Point defects in crystals that contain aluminium: change in volume per atom and distance to the site's neighbours

The table lists the change in volume per atom and distance to the site's neighbours of 9 point defects in crystals that contain aluminium, calculated with PBEsol in VASP.

| crystal | crystal structure | defect | change in volume (%) | mean distance to neighbours (Å) |
|---|---|---|---|---|
| Al2In3As5 | Imm2 | Sn-doped, cell of 30 atoms | 1.1 | 2.67 |
| AlInP2 | P3m1 | 25% Pb | 2.2 | 2.65 |
| AlGaSbP | P3m1 | 11.1% Hg | 0.3 | 2.65 |
| AlGaInAs3 | Imm2 | 6.67% Se | 1.1 | 2.64 |
| Al2Ga3SbAs4 | R3m | 8.33% Se | 0.6 | 2.56 |
| Al2AsP | R3m | Ge-doped, cell of 32 atoms | 1.0 | 2.46 |
| Al2PN | R3m | Ge-doped, cell of 28 atoms | -0.7 | 2.37 |
| Hf2Al4C5 | R-3m | 6.67% N | -0.5 | 2.32 |
| ScAl2GaO6 | R3 | Co-doped, cell of 40 atoms | -0.1 | 1.93 |

- With some exceptions, the crystals with a larger change in volume per atom are also those with a larger distance to the site's neighbours.
- Although the change in volume per atom of Ge-doped Al2AsP (1.0 %) is larger than that of AlGaSbP with 11.1% Hg (0.3 %), the distance to the site's neighbours of Ge-doped Al2AsP (2.46 Å) is smaller than that of AlGaSbP with 11.1% Hg (2.65 Å).
- The mean distance to the site's neighbours is 2.65 Å over the 3 entries that contain indium and 2.38 Å over all other entries.
- Among the listed crystals, the distance to the site's neighbours is largest for Sn-doped Al2In3As5 (2.67 Å) and smallest for Co-doped ScAl2GaO6 (1.93 Å).